Log entry, crystals of four elements: volume per atom, Fermi velocity and formation energy

We ran LDA calculations in VASP on 6 crystals of four elements and collected their volume per atom, Fermi velocity and formation energy in the table below. The mean atomic mass column is taken from the formula, not from any of the runs.

| crystal | structure | volume per atom (Å³) | mean Fermi velocity (×10⁵ m/s) | formation energy (eV/atom) | mean atomic mass (u) |
|---|---|---|---|---|---|
| CdCuPF | P-6m2 | 16.765 | 6.786 | -0.668 | 56 |
| CdPbPF | P-6m2 | 25.201 | 6.513 | -0.642 | 92 |
| HfMoPC | P3m1 | 13.219 | 3.315 | -0.563 | 79 |
| TaAlCoRu | P4mm | 13.384 | 3.004 | -0.507 | 92 |
| InNiAuSn | P3m1 | 18.696 | 7.758 | -0.259 | 122 |
| AlNiWMo | F-43m | 13.709 | 3.103 | -0.015 | 91 |

The largest volume per atom belongs to CdPbPF, with 25.201 Å³, and the smallest volume per atom to HfMoPC, with 13.219 Å³. If you sort by volume per atom, you will see the Fermi velocity climb along with it for most of the crystals, though not for every one. An exception to watch for is CdPbPF. Its volume per atom of 25.201 Å³ is above the 16.765 Å³ of CdCuPF, and still its Fermi velocity (6.513 ×10⁵ m/s) is lower than that of CdCuPF (6.786 ×10⁵ m/s).